For 11 crystals of two elements, the table gives the band gaps as calculated with PBE0 in VASP. All structures come from a prior relaxation with rev-vdW-DF2. The formula gives the mean atomic mass, so no calculation enters it.

```
crystal,structure,band gap (eV),mean atomic mass (u)
BN,zinc blende,6.542,12
BN,P-6m2,6.445,12
MnCl2,R-3m,5.633,42
ClF3,Cmc2_1,5.426,23
InCl3,P2_1/c,5.081,55
NiCl2,R-3m,4.762,43
BrF3,Cmc2_1,4.497,34
InI3,P2_1/c,3.638,124
CrBr3,R-3,3.614,73
PbO,Pmn2_1,3.257,112
MoO3,Cmcm,1.789,36
```

At the top of the range for band gap stands BN (zinc blende) with 6.542 eV. At the bottom stands MoO3 with 1.789 eV. As a rule, where the band gap is larger, the mean atomic mass is lower. Compare InCl3 with MoO3: InCl3 has the larger band gap, 5.081 eV against 1.789 eV, while its mean atomic mass of 55 u is higher than the 36 u of MoO3.